Calculated values of maximum shift of a host atom, maximum gap near the Fermi level, defect formation energy and outward shift of the neighbours for 8 point defects in crystals that contain bismuth follow. Method: r2SCAN+D3(BJ). Program: unnamed code.

```
crystal       crystal structure                                                       defect  max. shift of a host atom (Å)  max. gap near the Fermi level (eV)  defect formation energy (eV)  mean outward shift of neighbours (Å)
BiCl                       C2/m                   Bi vacancy (3-fold site), cell of 23 atoms                            1.6                               0.779                         -0.05                                -0.285
BiSb3Te6                     Cm                   Te vacancy (site 5 of 6), cell of 29 atoms                            0.6                               0.494                          1.56                                -0.195
Bi2SeO5                    Aem2                    O vacancy (site 1 of 6), cell of 31 atoms                            0.8                               1.823                          2.60                                -0.338
Bi3SbTe6                     Pm                   Te vacancy (site 2 of 6), cell of 29 atoms                            0.5                               0.459                          2.04                                -0.116
Bi3Sb3Te5Se4                 Cm  Te-on-Se antisite (next to 1 Bi and 2 Sb), cell of 30 atoms                            0.0                               0.449                          0.17                                 0.034
BiSb5Te9                     Cm                   Te vacancy (site 6 of 9), cell of 29 atoms                            0.9                               0.367                          1.73                                -0.152
Bi4Te3Se3                   R3m            Te-on-Bi antisite (site 3 of 4), cell of 30 atoms                            0.2                               0.435                          1.53                                -0.006
BiSb3Te5Se                  R3m            Se-on-Te antisite (site 4 of 5), cell of 30 atoms                            0.1                               0.493                         -0.12                                -0.066
```

Of these crystals, the O vacancy in Bi2SeO5 has the largest maximum gap near the Fermi level, at 1.823 eV, and the Te vacancy in BiSb5Te9 the smallest maximum gap near the Fermi level, at 0.367 eV. The maximum gap near the Fermi level mostly falls as the outward shift of the neighbours rises, being smaller in crystals whose outward shift of the neighbours is larger. The Te-on-Se antisite in Bi3Sb3Te5Se4 is an exception: its outward shift of the neighbours is larger than that of the Te vacancy in BiSb5Te9 (0.034 Å against -0.152 Å), yet its maximum gap near the Fermi level is larger (0.449 eV against 0.367 eV). Of the crystals, 5 contain antimony. Their mean maximum gap near the Fermi level is 0.452 eV, against 1.012 eV for the rest. Defect energies are for neutral defects, with atoms exchanged with the pure elements.